Listed here are 16 films with (110) faces that contain oxygen together with their ionisation energy, minimum direct gap and electron affinity, each calculated with PBEsol in CP2K.

```
crystal         crystal structure                    film  ionisation energy (eV)  minimum direct gap (eV)  electron affinity (eV)
ZnMoO4(110)                  P2/c                   7.2 Å                     8.1                     2.55                    5.78
SiGeO4(110)                I4_1md                   6.5 Å                     8.6                     2.95                    5.69
NbCoO4(110)                  C2/m                   7.2 Å                     5.8                     0.26                    5.59
TiSiO4(110)                  Imm2                   9.7 Å                     6.2                     0.87                    5.32
CdO(110)              zinc blende                   7.2 Å                     5.8                     0.61                    5.19
ZnO(110)                 P4_2/mnm                  13.7 Å                     6.1                     0.95                    5.16
NbNO(110)                  I4_1md                   7.0 Å                     6.5                     1.86                    4.69
TiO2(110)                       –  12 Å, O at the surface                     6.8                     2.21                    4.58
YAsO4(110)               I4_1/amd                   5.0 Å                     7.6                     3.30                    4.32
LaVO4(110)               I4_1/amd                   7.9 Å                     7.1                     2.86                    4.24
Ta2O5(110)                   Cmmm                  11.1 Å                     6.5                     2.78                    4.20
Ba2LiReO6(110)              Fm-3m                  11.4 Å                     5.6                     1.79                    3.81
Ba2CaMoO6(110)              Fm-3m                  11.8 Å                     5.1                     2.25                    3.04
AlPO4(110)                 C222_1                   5.1 Å                     8.6                     5.69                    2.97
Sr2InPO6(110)               Fm-3m                   5.4 Å                     4.7                     1.91                    2.84
Y2Si2O7(110)                 C2/m                  10.7 Å                     6.5                     4.29                    2.17
```

A higher ionisation energy generally goes together with a larger minimum direct gap in this table. The tendency does not hold for ZnMoO4(110) and Y2Si2O7(110). Although the ionisation energy of ZnMoO4(110) is higher (8.1 eV, compared with 6.5 eV), its minimum direct gap of 2.55 eV is smaller than the 4.29 eV of Y2Si2O7(110). The largest minimum direct gap in the table belongs to AlPO4(110), at 5.69 eV. The smallest belongs to NbCoO4(110), at 0.26 eV.